### Electron affinity and band gap across films with (11-20) faces

We calculated the electron affinity and band gap of 11 films with (11-20) faces. The method was PBEsol, and the runs were done in CP2K. Before these calculations, the crystal structures had been relaxed. The method for that was PBE.

| crystal | crystal structure | film | electron affinity (eV) | band gap (eV) |
|---|---|---|---|---|
| In3SbAsN(11-20) | P3m1 | 8.3 Å | 4.5 | 0.3 |
| AlAgO2(11-20) | R-3m | 7.3 Å | 4.1 | 1.3 |
| Ga3AlN4(11-20) | P3m1 | 6.4 Å | 4.1 | 1.9 |
| Al3GaPN3(11-20) | P3m1 | 6.6 Å | 3.6 | 1.4 |
| TaGaC2(11-20) | R3m | 3.4 Å | 3.4 | 0.8 |
| La2AgIrSb2(11-20) | R3m | 7.1 Å | 3.4 | 0.3 |
| AlCuTe2(11-20) | R-3m | 4.0 Å | 3.3 | 1.9 |
| AlN(11-20) | wurtzite | 7.8 Å | 3.2 | 2.6 |
| LiCuHBr(11-20) | R3m | 5.6 Å | 2.9 | 2.3 |
| YAlO3(11-20) | R-3c | 8.0 Å | 2.7 | 3.8 |
| LaLuO3(11-20) | P3m1 | 5.6 Å | 1.4 | 2.6 |

Look at the 3 crystals that contain oxygen. On average their band gap is 2.6 eV. For the rest it is 1.4 eV. The electron affinity and the band gap tend to go opposite ways. A larger electron affinity usually comes with a smaller band gap. There can be exceptions. Compare Ga3AlN4(11-20) with TaGaC2(11-20). The electron affinity is 4.1 eV for Ga3AlN4(11-20) and 3.4 eV for TaGaC2(11-20). The band gap is 1.9 eV for Ga3AlN4(11-20) and 0.8 eV for TaGaC2(11-20). So here the trend breaks, since the band gap of Ga3AlN4(11-20) is larger.